Using VASP 6.6.1 with HSE06, the electron affinity, band gap and ionisation energy were calculated for 7 films with (10-10) faces, and the results are collected in the table below.

```
crystal	crystal structure	film	electron affinity (eV)	band gap (eV)	ionisation energy (eV)
GaSiO3(10-10)	P-31m	8.1 Å	3.63	4.570	8.198
CsIBr2(10-10)	R-3m	14.8 Å	3.60	2.983	6.586
SiSn(10-10)	P-3m1	14.7 Å, H-capped	3.52	1.219	4.741
MgZn3Cd2S6(10-10)	P31m	5.9 Å	3.28	3.550	6.832
ScGaN2(10-10)	R-3m	3.6 Å	2.99	1.716	4.703
Mg3N2(10-10)	P6_3/mmc	12.0 Å	2.66	1.253	3.917
AlCuO2(10-10)	P6_3/mmc	12.3 Å	2.63	2.893	5.519
```

GaSiO3(10-10) has the largest band gap in the table (4.570 eV), while the smallest band gap belongs to SiSn(10-10) (1.219 eV). On the whole, the band gap tends to be larger where the ionisation energy is higher. SiSn(10-10) departs from this tendency: its ionisation energy is higher than that of ScGaN2(10-10) (4.741 eV against 4.703 eV), yet its band gap is smaller (1.219 eV against 1.716 eV).